**Calculated values of density of states near the Fermi level, maximum shift of a host atom and outward shift of the neighbours for point defects in crystals that contain copper**

For 12 point defects in crystals that contain copper, the density of states near the Fermi level, maximum shift of a host atom and outward shift of the neighbours were calculated with r2SCAN using the unnamed plane-wave code. The results are tabulated below.

| crystal | crystal structure | defect | DOS within 0.4 eV of the Fermi level (states/eV per atom) | max. shift of a host atom (Å) | mean outward shift of neighbours (Å) |
|---|---|---|---|---|---|
| In3Cu8Ag | R3m | In vacancy (next to 3 Ag, 12 Cu and 1 In), cell of 35 atoms | 0.346 | 0.67 | −0.056 |
| Mg6CuSb | Amm2 | Cu-on-Sb antisite, cell of 32 atoms | 0.339 | 0.40 | −0.194 |
| Al2CuIr | Cmme | Al vacancy (12-fold site), cell of 31 atoms | 0.205 | 0.26 | −0.048 |
| Y3ScCu4 | Im-3m | Y-on-Cu antisite, cell of 32 atoms | 0.704 | 0.19 | 0.186 |
| CuPd2Sn | P4/mmm | Sn-on-Cu antisite, cell of 32 atoms | 0.427 | 0.18 | 0.055 |
| Ba2CuHgO4 | P4/mmm | O vacancy (5-fold site), cell of 31 atoms | 0.106 | 0.16 | −0.106 |
| NaCu2 | cubic Laves | Na vacancy, cell of 47 atoms | 0.262 | 0.15 | −0.036 |
| In4CuAg | I422 | Cu vacancy, cell of 23 atoms | 0.397 | 0.11 | −0.030 |
| Al7Cu | P2/m | Cu-on-Al antisite (site 5 of 5), cell of 32 atoms | 0.352 | 0.10 | −0.031 |
| GaCu6Sn | P-6m2 | Ga-on-Cu antisite (site 1 of 2), cell of 24 atoms | 0.259 | 0.10 | 0.036 |
| ZnCuO2 | P3m1 | Zn-on-Cu antisite (site 3 of 3), cell of 48 atoms | 0.661 | 0.05 | 0.017 |
| LuCu5 | F-43m | Cu vacancy (16-fold site), cell of 23 atoms | 0.438 | 0.03 | 0.024 |

The density of states near the Fermi level mostly rose with the outward shift of the neighbours across the table. Against this, the Ga-on-Cu antisite in GaCu6Sn had a larger outward shift of the neighbours than the Cu-on-Al antisite in Al7Cu (0.036 Å and −0.031 Å), while its density of states near the Fermi level was lower (0.259 states/eV per atom and 0.352 states/eV per atom). A further departure was recorded for the Al vacancy in Al2CuIr relative to the Cu-on-Sb antisite in Mg6CuSb. Its outward shift of the neighbours was larger (−0.048 Å against −0.194 Å), and its density of states near the Fermi level was nevertheless lower (0.205 states/eV per atom against 0.339 states/eV per atom).